**Outward shift of the neighbours, defect formation energy, density of states near the Fermi level and maximum shift of a host atom of point defects in crystals that contain rhodium**

This table contains calculated values of outward shift of the neighbours, defect formation energy, density of states near the Fermi level and maximum shift of a host atom for 10 point defects in crystals that contain rhodium. The calculations used PBEsol and were carried out in VASP.

| crystal | crystal structure | defect | mean outward shift of neighbours (Å) | defect formation energy (eV) | DOS within 0.4 eV of the Fermi level (states/eV per atom) | max. shift of a host atom (Å) |
|---|---|---|---|---|---|---|
| TiRh3 | Cu3Au type | Rh vacancy, cell of 31 atoms | 0.0 | 2.0 | 0.91 | 0.020 |
| Al4NiRhRu2 | Pmm2 | Ni-on-Al antisite (next to 6 Al, 2 Rh and 6 Ru), cell of 32 atoms | 0.0 | 2.1 | 0.38 | 0.038 |
| LiAl2Rh | I4/mmm | Rh vacancy, +2% biaxial strain in the (001) plane, cell of 31 atoms | 0.0 | 3.2 | 0.36 | 0.061 |
| Al3NiRh2 | P-3m1 | Ni-on-Rh antisite, cell of 36 atoms | 0.0 | 0.7 | 0.52 | 0.070 |
| Cu6PtRh | P-6m2 | Pt-on-Cu antisite (site 1 of 2), cell of 24 atoms | 0.0 | 0.0 | 0.66 | 0.072 |
| PtRh | R-3m | Pt vacancy, cell of 31 atoms | −0.1 | 1.5 | 1.52 | 0.083 |
| Ga2Rh5As | Pbam | Rh-on-Ga antisite, cell of 32 atoms | 0.0 | 2.7 | 0.73 | 0.114 |
| NdRh2Si2 | I4/mmm | Rh vacancy, cell of 24 atoms | −0.2 | 2.9 | 0.48 | 0.189 |
| Li4ZnRh2Pb | R3m | Zn-on-Li antisite (site 4 of 4), cell of 32 atoms | 0.0 | −0.2 | 0.36 | 0.221 |
| Cd2Rh | P4/mmm | Rh-on-Cd antisite, −0.8% biaxial strain in the (001) plane, cell of 24 atoms | −0.1 | 2.1 | 0.51 | 0.329 |

Splitting the table into the 3 crystals that contain aluminium and the remainder gives mean densities of states near the Fermi level of 0.42 states/eV per atom and 0.74 states/eV per atom, respectively. In this set of crystals, density of states near the Fermi level shows no clear dependence on defect formation energy. The defects are neutral. Their energies refer to atoms exchanged with the pure elements.